The density and volume per atom of 14 crystals of two elements were calculated with PBE, using VASP, and are collected in the table. The column for mean atomic mass is derived from the formula and does not depend on the calculations.

| crystal | structure | mean atomic mass (u) | density (g/cm³) | volume per atom (Å³) |
|---|---|---|---|---|
| GaP2 | I4/mcm | 43.89 | 4.4 | 16.66 |
| ZnC | Immm | 38.70 | 6.0 | 10.63 |
| ZnSe | P4_12_12 | 72.18 | 5.1 | 23.34 |
| Ga3Se | R-3m | 72.03 | 5.7 | 20.92 |
| AlH | Cmcm | 13.99 | 2.3 | 10.11 |
| Ba3Ta | Cu3Au type | 148.24 | 6.1 | 40.34 |
| Al6W | Fmm2 | 49.39 | 4.6 | 17.92 |
| TaF | P4/mmm | 99.97 | 11.9 | 13.94 |
| Sc3W | P6_3/mmc | 79.68 | 6.4 | 20.70 |
| EuMn | CsCl type | 103.45 | 6.5 | 26.57 |
| Ti3Se | Fm-3m | 55.64 | 5.7 | 16.25 |
| In3Bi2 | P-3m1 | 152.48 | 8.6 | 29.56 |
| Ti4B | I-43m | 40.46 | 4.3 | 15.79 |
| SiC | Pm | 20.05 | 3.1 | 10.64 |

The density of TaF, 11.9 g/cm³, is the highest density in the set. At the other end lies AlH, with 2.3 g/cm³. Across the table, density and mean atomic mass tend to increase together: crystals with a higher density mostly have a higher mean atomic mass. The tendency does not hold for ZnC relative to ZnSe: with 6.0 g/cm³ against 5.1 g/cm³, ZnC has the higher density, but its mean atomic mass of 38.70 u is lower than that of ZnSe, 72.18 u. That ZnSe is less dense than ZnC despite its heavier atoms is explained by the room its atoms occupy: the volume per atom is 23.34 Å³, compared with 10.63 Å³. For ZnC and Ba3Ta, the density is almost the same (6.0 g/cm³ versus 6.1 g/cm³), whereas the mean atomic mass differs distinctly (38.70 u versus 148.24 u).